Table of mean nearest-neighbour distance and band gap for crystals of space group P2_1

Here I have collected mean nearest-neighbour distance and band gap for 7 crystals of space group P2_1. All values were calculated with PBE, using VASP 6.6.1.

\begin{tabular}{lrr}
\hline
crystal & mean nearest-neighbour distance (Å) & band gap (eV) \\
\hline
ScAlInN3 & 1.987 & 2.4 \\
Os2BSb & 2.250 & 0.0 \\
InBiF4 & 2.280 & 3.1 \\
NiRuSi2 & 2.386 & 0.0 \\
KBiP2Se6 & 2.393 & 1.8 \\
RbBiP2Se6 & 2.404 & 1.9 \\
CsBiP2Se6 & 2.415 & 1.9 \\
\hline
\end{tabular}

Knowing the band gap of a crystal here says little about its mean nearest-neighbour distance.